The mean nearest-neighbour distance and surface energy of films with (010) faces that contain antimony

Here I collect 9 films with (010) faces that contain antimony together with their mean nearest-neighbour distance and surface energy. All values come from my own PET-OMat-S calculations in UPET.

```json
[
  {"crystal": "In3SbP2(010)", "crystal structure": "Imm2", "film": "12.9 Å", "mean nearest-neighbour distance (Å)": 2.620, "surface energy (J/m²)": 0.56},
  {"crystal": "Al3Ga2Sb5(010)", "crystal structure": "Cm", "film": "6.6 Å", "mean nearest-neighbour distance (Å)": 2.686, "surface energy (J/m²)": 0.52},
  {"crystal": "Al5SbAs2P2(010)", "crystal structure": "Imm2", "film": "6.0 Å", "mean nearest-neighbour distance (Å)": 2.437, "surface energy (J/m²)": 0.73},
  {"crystal": "InSb(010)", "crystal structure": "Pmmn", "film": "15.0 Å", "mean nearest-neighbour distance (Å)": 3.025, "surface energy (J/m²)": 0.26},
  {"crystal": "B3SbAs2(010)", "crystal structure": "Imm2", "film": "15.7 Å", "mean nearest-neighbour distance (Å)": 2.106, "surface energy (J/m²)": 1.48},
  {"crystal": "Ga2SbAs(010)", "crystal structure": "Pmc2_1", "film": "7.3 Å", "mean nearest-neighbour distance (Å)": 2.545, "surface energy (J/m²)": 0.39},
  {"crystal": "Ge2Sb2Te5(010)", "crystal structure": "Cm", "film": "9.0 Å", "mean nearest-neighbour distance (Å)": 2.835, "surface energy (J/m²)": 0.14},
  {"crystal": "GaIn2Sb3(010)", "crystal structure": "Imm2", "film": "6.8 Å", "mean nearest-neighbour distance (Å)": 2.780, "surface energy (J/m²)": 0.38},
  {"crystal": "Ga4SbAs2P(010)", "crystal structure": "Cm", "film": "6.2 Å", "mean nearest-neighbour distance (Å)": 2.454, "surface energy (J/m²)": 0.54}
]
```

On the whole, crystals with a higher surface energy have a smaller mean nearest-neighbour distance, though the rule is not strict. Compare In3SbP2(010) and Ga2SbAs(010). The surface energy is 0.56 J/m² for In3SbP2(010) and 0.39 J/m² for Ga2SbAs(010), the mean nearest-neighbour distance 2.620 Å and 2.545 Å. Here the crystal with the higher surface energy has the larger mean nearest-neighbour distance, contrary to the trend.